## Calculated density of states near the Fermi level, density, mean nearest-neighbour distance and formation energy for crystals of three elements

The table below lists the density of states near the Fermi level, density, mean nearest-neighbour distance and formation energy of 20 crystals of three elements, all calculated with r2SCAN in the unnamed code.

| crystal | DOS within 0.2 eV of the Fermi level (states/eV per atom) | density (g/cm³) | mean nearest-neighbour distance (Å) | formation energy (eV/atom) |
|---|---|---|---|---|
| ThAsTe (P4/nmm) | 0.3 | 8.7 | 3.12 | -1.3650 |
| Zr3InN4 (Pm-3m) | 0.3 | 7.5 | 2.31 | -1.3191 |
| ScAsS2 (C2/c) | 0.2 | 3.5 | 2.51 | -1.1374 |
| NbMoN2 (P-3m1) | 0.4 | 8.7 | 2.19 | -0.8118 |
| LaRhGe3 (I4mm) | 0.3 | 7.7 | 2.59 | -0.8018 |
| Sr2ZnPt (R3m) | 0.5 | 5.4 | 2.89 | -0.6526 |
| ZrRuSi (half-Heusler) | 1.4 | 6.7 | 2.61 | -0.4478 |
| TiSiGe (Fdd2) | 0.3 | 5.5 | 2.58 | -0.4388 |
| Al2RhIr (P3m1) | 0.6 | 10.0 | 2.49 | -0.3723 |
| InAuSe2 (R-3m) | 0.4 | 8.8 | 2.80 | -0.2843 |
| TaAlC2 (R-3m) | 0.1 | 9.2 | 2.18 | -0.2578 |
| Mg6PdSb (Amm2) | 0.4 | 3.7 | 2.86 | -0.2009 |
| Th3LaZn2 (Fmm2) | 1.1 | 9.8 | 3.05 | -0.1501 |
| TaV2Ge6 (C222) | 0.5 | 8.8 | 2.59 | -0.1401 |
| Al2CoAg (Heusler) | 0.6 | 6.7 | 2.60 | -0.0998 |
| In2Cu3Au3 (Amm2) | 0.3 | 12.8 | 2.67 | -0.0603 |
| SrNb2C2 (P2/m) | 0.5 | 5.6 | 2.22 | -0.0259 |
| Ag3Au3Sn2 (R-3m) | 0.2 | 12.5 | 2.86 | 0.0301 |
| MgNiCu (P3m1) | 0.6 | 6.2 | 2.54 | 0.1535 |
| TiSi3C4 (Cm) | 0.2 | 3.6 | 1.78 | 0.4080 |

In2Cu3Au3 comes out with the highest density in the table, 12.8 g/cm³, while ScAsS2 has the lowest, 3.5 g/cm³. Knowing the mean nearest-neighbour distance of a crystal in this table does not tell us much about its density. The 3 crystals that contain gold have a mean density of 11.4 g/cm³, compared with 6.9 g/cm³ for the others. The mean nearest-neighbour distance is almost the same for ScAsS2 (2.51 Å) and Al2RhIr (2.49 Å), while the density differs clearly: 3.5 g/cm³ against 10.0 g/cm³.